Below are 10 point defects in crystals that contain selenium with their distance to the site's neighbours and maximum gap near the Fermi level. All values were calculated with PBEsol using VASP.

```
crystal	crystal structure	defect	mean distance to neighbours (Å)	max. gap near the Fermi level (eV)
Sb4Te3Se3	–	25% Sn, sheet	2.9159	0.4
Ge2TeSe	–	25% Li, sheet	2.8038	0.2
Cd6Se5S	Cm	20% Cl	2.7383	0.4
HfSe2	–	Pt-doped, sheet, cell of 36 atoms	2.5497	0.4
Mg8SeS7	P3m1	4.76% P	2.5358	2.5
As2Se3	–	6.25% Si, sheet	2.5019	0.7
In5AgSe8	P-42m	Zn-doped, cell of 28 atoms	2.4724	0.5
Be4Te3Se	P-43m	Bi-doped, cell of 32 atoms	2.4608	1.2
Zn5SeS4	Cm	Au-doped, cell of 30 atoms	2.4381	1.5
PtSe2	–	S-doped, sheet, cell of 36 atoms	2.3911	1.4
```

Of all entries, Mg8SeS7 with 4.76% P has the largest maximum gap near the Fermi level, at 2.5 eV, and Ge2TeSe with 25% Li the smallest, at 0.2 eV. As a rule, a larger distance to the site's neighbours goes with a smaller maximum gap near the Fermi level, though not in every case.

Mg8SeS7 with 4.76% P goes against this: its distance to the site's neighbours is larger than that of Bi-doped Be4Te3Se (2.5358 Å against 2.4608 Å), yet its maximum gap near the Fermi level is larger (2.5 eV against 1.2 eV). Averaged over the 3 crystals that contain sulfur, the maximum gap near the Fermi level is 1.5 eV. For the remaining crystals it is 0.7 eV. Compare Pt-doped HfSe2 and Mg8SeS7 with 4.76% P: distance to the site's neighbours 2.5497 Å and 2.5358 Å, maximum gap near the Fermi level 0.4 eV and 2.5 eV. Similar in one, clearly apart in the other.